## Films that contain cobalt: net spin moment per atom and surface energy

This section reports calculated net spin moment per atom and surface energy for 12 films that contain cobalt. All values come from PBEsol calculations carried out in the unnamed plane-wave code.

```
crystal,crystal structure,film,net moment per atom (μB),surface energy (J/m²)
Fe2Co(010),Fmmm,7.9 Å,2.32,2.75
FeCo2(11-20),P-6m2,4.9 Å,2.07,2.72
Fe5CoNi2(010),Cmm2,5.8 Å,2.07,2.68
FeCo5(11-20),P-6m2,3.7 Å,1.99,2.87
Fe3CoNiPd(010),Cm,3.6 Å,1.97,2.51
Fe2Co3Ge(10-10),P-3m1,6.9 Å,1.56,2.40
FeCo2Ni3(110),P4mm,6.9 Å,1.37,2.78
CoCu(11-20),WC type,4.9 Å,0.87,2.34
CoNiCu(11-20),P3m1,3.7 Å,0.84,2.50
AlCo2(11-20),P-3m1,5.9 Å,0.72,2.39
CoS2(001),Pa-3,5.4 Å,0.33,0.64
ThCo2Si2(100),I4/mmm,6.0 Å,0.00,2.13
```

There is a general tendency for the net spin moment per atom to be larger where the surface energy is higher, although the pattern is not strict. An exception is FeCo2Ni3(110) compared with Fe5CoNi2(010): although the surface energy of FeCo2Ni3(110) is higher (2.78 J/m² against 2.68 J/m²), its net spin moment per atom is smaller (1.37 μB against 2.07 μB). Although the surface energy of Fe3CoNiPd(010) (2.51 J/m²) is close to that of CoNiCu(11-20) (2.50 J/m²), their net spin moments per atom differ markedly: 1.97 μB against 0.84 μB. At 2.87 J/m², the surface energy of FeCo5(11-20) exceeds that of every other entry, and at 0.64 J/m², the surface energy of CoS2(001) is below all the rest. A mean surface energy of 2.67 J/m² is found for the 7 crystals that contain iron, and one of 2.00 J/m² for those that do not.